Each row is one of 7 crystals that contain germanium, with its calculated bulk modulus and volume per atom. The method was SevenNet-l3i5, and the program was SevenNet.

| crystal | structure | bulk modulus (GPa) | volume per atom (Å³) |
|---|---|---|---|
| PbGeO3 | R3c | 132.8 | 11.83 |
| VSiGe | F222 | 172.1 | 13.84 |
| NiPdSiGe | Pmn2_1 | 144.6 | 14.38 |
| HfGeS4 | I4_1/a | 93.8 | 19.74 |
| Na4SiGeS4O2 | Cm | 28.9 | 21.26 |
| Si3Ge2Sn | P3m1 | 66.6 | 23.70 |
| Ge4Sn5Pb | R3m | 43.4 | 31.49 |

Crystals with a higher bulk modulus tend to have a smaller volume per atom. VSiGe and PbGeO3 go against this. VSiGe has the higher bulk modulus (172.1 GPa against 132.8 GPa) but the larger volume per atom (13.84 Å³ against 11.83 Å³). The bulk modulus ranges from 28.9 GPa for Na4SiGeS4O2 to 172.1 GPa for VSiGe.